### Crystals of three elements: elastic constant C44, elastic constant C13 and bulk modulus

Using GPAW 26.7.0, the elastic constant C44, elastic constant C13 and bulk modulus were calculated at the PBE+D3(BJ) level for 11 crystals of three elements, and the values are summarised in the following table.

| crystal | structure | C44 (GPa) | C13 (GPa) | bulk modulus (GPa) |
|---|---|---|---|---|
| Ga3As2P | P3m1 | 39.1 | 36.7 | 74.6 |
| CaMg2Sb2 | P-3m1 | 31.9 | 24.5 | 44.8 |
| TiSeS | P3m1 | 20.9 | 15.8 | 43.4 |
| NaAgSe | P4/nmm | 14.9 | 31.2 | 43.6 |
| Mo3SnS8 | P-6m2 | 11.4 | 11.4 | 56.3 |
| GeSeS | P6_3mc | 11.1 | 13.7 | 39.4 |
| Ga2TeSe | P-3m1 | 10.3 | 10.7 | 29.2 |
| GaInS2 | P6_3mc | 10.1 | 12.0 | 32.6 |
| Ga2TeSe | P-6m2 | 9.7 | 10.9 | 29.4 |
| GaInSe2 | P-3m1 | 9.2 | 11.3 | 29.2 |
| SnPbI6 | R3 | 5.6 | 7.9 | 12.0 |

Values of the bulk modulus range from 12.0 GPa for SnPbI6 to 74.6 GPa for Ga3As2P. In general, the bulk modulus tends to be higher where the elastic constant C44 is higher. This tendency is not without exceptions. TiSeS has a higher elastic constant C44 than Mo3SnS8 (20.9 GPa against 11.4 GPa), yet its bulk modulus is lower (43.4 GPa against 56.3 GPa).